Computed substitution energy and distance to the site's neighbours for silicon-doped crystals that contain oxygen

Here are the substitution energy and distance to the site's neighbours I calculated for 11 silicon-doped crystals that contain oxygen, using PET-OMat-S as implemented in UPET.

```
crystal    crystal structure                                                             defect  substitution energy (eV)  mean distance to neighbours (Å)
HfO2                  P2_1/c                                         Si-doped, cell of 24 atoms                      4.31                            2.060
HfGeO4                  Cmmm                                         Si-doped, cell of 24 atoms                     -2.35                            1.856
Ga2O3                   R-3c                                         Si-doped, cell of 40 atoms                     -0.87                            1.849
Al2GaInO6                 Cm                                         Si-doped, cell of 40 atoms                     -2.02                            1.849
CdGeO3                  R-3c                                         Si-doped, cell of 40 atoms                     -2.43                            1.852
CsAlO2              I4_1/amd  Si-doped, −1% biaxial strain in the (001) plane, cell of 32 atoms                      0.81                            1.653
RbMgBO3             P6_3/mmc                                         Si-doped, cell of 36 atoms                      1.39                            1.638
Zr2HfTiO8                 Pm                                         Si-doped, cell of 48 atoms                      1.53                            2.034
BPO4                     I-4                                         Si-doped, cell of 30 atoms                      1.28                            1.633
Al2O3                    R-3                                         Si-doped, cell of 40 atoms                      3.17                            1.846
AlPO4                    I-4                                         Si-doped, cell of 30 atoms                      2.89                            1.623
```

Si-doped HfO2 comes out with the largest distance to the site's neighbours in the table (2.060 Å), and Si-doped AlPO4 with the smallest distance to the site's neighbours (1.623 Å). As far as this table goes, the distance to the site's neighbours shows no clear dependence on the substitution energy. Averaged over the 3 crystals that contain hafnium, the distance to the site's neighbours is 1.983 Å, compared with 1.743 Å for the rest.

The defect energies are for neutral defects, with atoms exchanged with the pure elements.